Listed below are 19 crystals of space group I4/mmm that contain oxygen together with their formation energy and minimum direct gap. Each value is the result of a PBEsol calculation performed in CP2K 2026.2.

\begin{tabular}{lrr}
\hline
crystal & formation energy (eV/atom) & minimum direct gap (eV) \\
\hline
Ba4Sb2O & -1.528 & 0.5 \\
Sr4P2O & -1.582 & 1.3 \\
Sr4As2O & -1.630 & 1.2 \\
Ca4Sb2O & -1.652 & 1.0 \\
Ba5Se4O & -2.004 & 1.3 \\
Ba2PbO4 & -2.013 & 1.7 \\
Ca5Se4O & -2.054 & 1.6 \\
Ti2Pb3O7 & -2.162 & 1.8 \\
Nb2O5 & -2.498 & 0.9 \\
Ca2GeO4 & -2.509 & 3.3 \\
Y2MgO4 & -3.113 & 3.1 \\
La2MgO4 & -3.114 & 2.4 \\
Sr2TiO4 & -3.157 & 2.1 \\
Sr4Ti3O10 & -3.239 & 2.1 \\
Ba2HfO4 & -3.287 & 3.7 \\
Sr2HfO4 & -3.307 & 3.8 \\
Hf3Ti2O10 & -3.337 & 1.5 \\
Sr4Hf3O10 & -3.439 & 4.0 \\
Zr2Hf3O10 & -3.604 & 3.6 \\
\hline
\end{tabular}

No crystal in the table exceeds the minimum direct gap of Sr4Hf3O10, which is 4.0 eV, and none falls below that of Ba4Sb2O, which is 0.5 eV. Across the table, the minimum direct gap tends to decrease as the formation energy increases, though not in every case. Not every pair follows the trend, however. Ca2GeO4 has a higher formation energy than Hf3Ti2O10, with −2.509 eV/atom compared with −3.337 eV/atom, but its minimum direct gap of 3.3 eV is larger than the 1.5 eV of Hf3Ti2O10. The mean minimum direct gap is 3.3 eV for the 5 crystals that contain hafnium and 1.7 eV for all other crystals in the table. Sr4Ti3O10 and Ba2HfO4 have nearly the same formation energy (−3.239 eV/atom and −3.287 eV/atom), yet their minimum direct gaps differ clearly, at 2.1 eV and 3.7 eV.